# Calculated lattice parameter c and mean nearest-neighbour distance of crystals of the CdI2 type

Listed below are lattice parameter c and mean nearest-neighbour distance for 14 crystals of the CdI2 type. None of the values is measured, since all come from r2SCAN calculations in the unnamed code.

```
crystal  c (Å)  mean nearest-neighbour distance (Å)
NbRe2     2.75                               2.7224
W2Mo      2.74                               2.7370
PtTe2     5.52                               2.7064
Mo2C      4.65                               2.1113
Cu2Ir     6.29                               2.5493
LiAg2     6.95                               2.7842
AsTe2     5.49                               2.9362
In2Ni     6.44                               2.6359
Nb2W      2.82                               2.8099
Nb2B      5.03                               2.2590
TaRe2     2.76                               2.7173
Al2Ru     6.24                               2.5416
LiIn2     7.18                               2.9837
TaW2      2.78                               2.7659
```

At 2.9837 Å, the mean nearest-neighbour distance of LiIn2 is the largest in the set. At 2.1113 Å, that of Mo2C is the smallest. The table shows no clear relation between the lattice parameter c and the mean nearest-neighbour distance.